The distance to the site's neighbours and substitution energy in this table were calculated for 11 point defects in crystals that contain indium with PBE. The calculations were run in GPAW.

| crystal | crystal structure | defect | mean distance to neighbours (Å) | substitution energy (eV) |
|---|---|---|---|---|
| YSc2InN4 | I-4m2 | Zr-doped, cell of 32 atoms | 2.27 | 0.29 |
| AlInCu2S4 | I-4 | Zn-doped, cell of 32 atoms | 2.37 | 0.42 |
| In3AsP2 | P3m1 | Zn-doped, cell of 24 atoms | 2.46 | 0.47 |
| InBP2 | P-4m2 | Sn-doped, cell of 32 atoms | 2.52 | 0.96 |
| GaIn2SbAs2 | P3m1 | Zn-doped, cell of 24 atoms | 2.61 | 0.53 |
| Ga4InAs5 | R3m | Sb-doped, cell of 30 atoms | 2.72 | 0.66 |
| GaInCu2Se4 | I-4 | Sn-doped, cell of 32 atoms | 2.73 | 1.14 |
| In2SeS | – | Cl-doped, sheet, cell of 36 atoms | 2.73 | 0.43 |
| AlGa4InSb6 | P3m1 | Cd-doped, cell of 36 atoms | 2.80 | 0.51 |
| GaIn3As4 | R3m | Pb-doped, cell of 32 atoms | 2.80 | 0.96 |
| AlIn | R-3m | Zn-doped, cell of 32 atoms | 3.04 | -0.14 |

Sn-doped GaInCu2Se4 shows the highest substitution energy in the table (1.14 eV), while the lowest belongs to Zn-doped AlIn (-0.14 eV). In this table, the substitution energy and the distance to the site's neighbours show no clear relation to each other. Averaged over the 3 crystals that contain aluminium, the substitution energy is 0.26 eV, compared with 0.68 eV for the rest.